Effective electron mass, effective hole mass and minimum direct gap of crystals of four elements

Below are the effective electron mass, effective hole mass and minimum direct gap of 17 crystals of four elements. They come from PBEsol calculations in VASP.

```
crystal              electron mass (mₑ)  hole mass (mₑ)  minimum direct gap (eV)
Al2In3As2P3 (R3m)                  0.07           0.147                      0.7
Ba4BiPSe (I4mm)                    0.09           0.536                      0.4
ZnInPS (R3m)                       0.11           0.205                      0.7
AlGa2SbP2 (Imm2)                   0.16           0.185                      0.7
GaAg2BS4 (I-4)                     0.19           0.762                      1.7
Sc2AlIn3N6 (C2/m)                  0.22           0.543                      2.1
AlGaAsP (Pmc2_1)                   0.23           0.266                      1.2
YbLuAl2O6 (P-3m1)                  0.37           1.087                      4.0
Cs2LiInBr6 (P4/mmm)                0.39           1.299                      0.6
Y2Sc2Al3N7 (Cm)                    0.40           0.467                      1.4
BaMg2Hg3O6 (C2/m)                  0.43           2.539                      2.1
Li16Ta2As8O (R-3)                  0.50           0.946                      1.8
LuHfAlO5 (Amm2)                    0.51           1.747                      3.5
Mg2Hg2OF6 (Pmmn)                   0.56           3.334                      1.9
HfTi2Pb3O9 (P4/mmm)                0.70           0.418                      1.6
KYTi2O6 (Amm2)                     1.19           1.299                      2.7
NaCSN (Pbcm)                       1.24           2.703                      4.1
```

The effective hole mass largely follows the effective electron mass. Crystals with a larger effective electron mass mostly show a larger effective hole mass. HfTi2Pb3O9 and YbLuAl2O6 go against this trend. The effective electron mass of HfTi2Pb3O9 is larger (0.70 mₑ against 0.37 mₑ). Yet its effective hole mass is smaller: 0.418 mₑ against 1.087 mₑ. The effective electron mass is largest for NaCSN, at 1.24 mₑ, and smallest for Al2In3As2P3, at 0.07 mₑ. The mean effective electron mass is 0.13 mₑ among the 5 crystals that contain phosphorus and 0.56 mₑ among the remaining ones.